Volume per atom, formation energy and bulk modulus for a set of crystals of space group Pmma

Listed here are 6 crystals of space group Pmma with their volume per atom, formation energy and bulk modulus, each obtained from an r2SCAN calculation in VASP 6.6.1.

```
crystal	volume per atom (Å³)	formation energy (eV/atom)	bulk modulus (GPa)
NbPt	16.215	-0.6976	247.85
TaPt	16.235	-0.6558	265.04
VPt	14.052	-0.6049	260.95
LaScAl4	20.182	-0.5018	79.26
PtW	15.307	-0.2384	322.34
SiGe	21.405	0.0115	86.18
```

Looking across the table, volume per atom tends to fall as bulk modulus rises, although the trend is not strict. For TaPt and NbPt, things go the other way: TaPt leads in bulk modulus with 265.04 GPa against 247.85 GPa, but its volume per atom is larger, at 16.235 Å³ compared with 16.215 Å³. For volume per atom, the range runs from 14.052 Å³ for VPt up to 21.405 Å³ for SiGe. Along VPt 14.052 Å³, NbPt 16.215 Å³, TaPt 16.235 Å³, one element is replaced by the next one down its group, and the volume per atom goes up at each step.